A table of formation energies for crystals that contain platinum

The following table gives calculated values for the formation energies of 18 crystals that contain platinum. The calculations were carried out in GPAW with r2SCAN. The mean atomic mass given in the table is not a result of the calculations. It follows directly from the chemical formula.

```
crystal        structure  mean atomic mass (u)  formation energy (eV/atom)
PtGe2               Cmce                 113.4                      -0.244
LaGa5Pt           P4/mmm                  97.5                      -0.620
PtAs2               Pa-3                 115.0                      -0.593
Ta5Pt2W            P-4m2                 184.8                      -0.361
Hf2GaPt             Pmmm                 155.4                      -0.702
ScPt5             P6/mmm                 170.1                      -0.530
Ga4Pt             I4/mmm                  94.8                      -0.326
TaPt2Si3          Pmc2_1                 109.2                      -0.613
Cr3Pt           P6_3/mmc                  87.8                       0.241
AlPt4               I4/m                 161.5                      -0.479
MnCo2Ni4PtB8          Cm                  43.1                      -0.195
Al3NiPtRh           P4mm                  72.9                      -0.917
PdPtIr2Si4            Pm                  99.8                      -0.709
PdPt3         Cu3Au type                 172.9                      -0.025
Pt2WMo                Pm                 167.5                      -0.162
Li2PtH4           I4/mmm                  30.4                      -0.475
Ta2PtO6         P4_2/mnm                  72.6                      -2.255
Pd4Pt2Ge3           Amm2                 114.9                      -0.514
```

For the crystals listed, formation energy and mean atomic mass appear to be unrelated. Among these crystals, the formation energy is highest for Cr3Pt and lowest for Ta2PtO6, with values of 0.241 eV/atom and -2.255 eV/atom respectively. The 3 crystals that contain tantalum have a mean formation energy of -1.076 eV/atom, while the others have a mean of -0.417 eV/atom.